Each row of the table belongs to one of 9 crystals that contain tellurium and shows its mean nearest-neighbour distance, Poisson's ratio, bulk modulus and elastic constant C44, as VASP 6.6.1 calculates them with PBEsol.

```
crystal	structure	mean nearest-neighbour distance (Å)	Poisson's ratio	bulk modulus (GPa)	C44 (GPa)
Sn3Te2S	P-3m1	3.02	0.2532	51.1	51
HgCdTe2	P4/mmm	2.99	0.3288	58.0	16
LiTaTe2	P6_3/mmc	2.81	0.2338	57.0	36
MgHgTe2	P3m1	2.80	0.3590	38.7	10
ZnCd2HgTe4	P-4m2	2.75	0.3373	43.8	22
TlCuTe2	I-42d	2.63	0.3347	45.7	23
ZnCd2TeS2	P3m1	2.51	0.3553	54.5	16
Zn3TeS2	P3m1	2.36	0.3043	65.9	25
TeSO6	R-3	1.70	0.1196	136.6	211
```

When we move to crystals whose bulk modulus is higher, the Poisson's ratio mostly becomes lower. The tendency does not hold for HgCdTe2 and Sn3Te2S. Although HgCdTe2 has a higher bulk modulus (58.0 GPa against 51.1 GPa), its Poisson's ratio is higher than that of Sn3Te2S (0.3288 against 0.2532). ZnCd2TeS2 and TlCuTe2 also break the tendency: ZnCd2TeS2 has the higher bulk modulus, 54.5 GPa against 45.7 GPa, but its Poisson's ratio of 0.3553 is higher than the 0.3347 of TlCuTe2. Splitting the table, we find a mean bulk modulus of 77.0 GPa for the 4 crystals that contain sulfur and of 48.6 GPa for all others. Of all entries, TeSO6 has the highest bulk modulus, at 136.6 GPa, and MgHgTe2 the lowest bulk modulus, at 38.7 GPa.